Using PBE in VASP, the net spin moment per atom, formation energy and volume per atom were calculated for 11 crystals that contain germanium, and these values make up the table below. The column for mean atomic mass follows from the formula alone and is therefore not a calculated result.

```
crystal              net moment per atom (μB)  formation energy (eV/atom)  mean atomic mass (u)  volume per atom (Å³)
CoPd5SiGe2 (Pm)                          0.12                      -0.431                    85                  14.8
Hf4Fe4Ge7 (I4/mmm)                       0.14                      -0.488                    96                  15.3
MnCoNiGe (F-43m)                         1.21                      -0.206                    61                  12.1
Cr8PdGe2Sb4 (I-42m)                      0.80                       0.174                    77                  15.7
Sc2Ni3Ge5 (Ibam)                         0.00                      -0.509                    63                  15.8
GdHf2Ge2 (I4/mmm)                        1.42                      -0.584                   132                  21.9
Nb2Ni3Ge (P6_3/mmc)                      0.34                      -0.336                    72                  13.6
LaNi9Ge4 (I4/mcm)                        0.00                      -0.413                    68                  13.4
MnFeNi2Ge2 (P-3m1)                       0.88                      -0.205                    62                  12.4
CoGeSn (Pbca)                            0.00                      -0.052                    83                  18.9
La4CrGa6Ge6 (Im-3m)                      0.10                      -0.523                    86                  20.9
```

The mean atomic mass and the volume per atom appear to be linked, since a higher mean atomic mass generally comes with a larger volume per atom in this set. An example that breaks the trend is CoPd5SiGe2, whose mean atomic mass of 85 u is higher than the 63 u of Sc2Ni3Ge5, but whose volume per atom of 14.8 Å³ is smaller than the 15.8 Å³ of Sc2Ni3Ge5.

PBE usually gives volumes slightly larger than measured, and therefore densities that are slightly too low.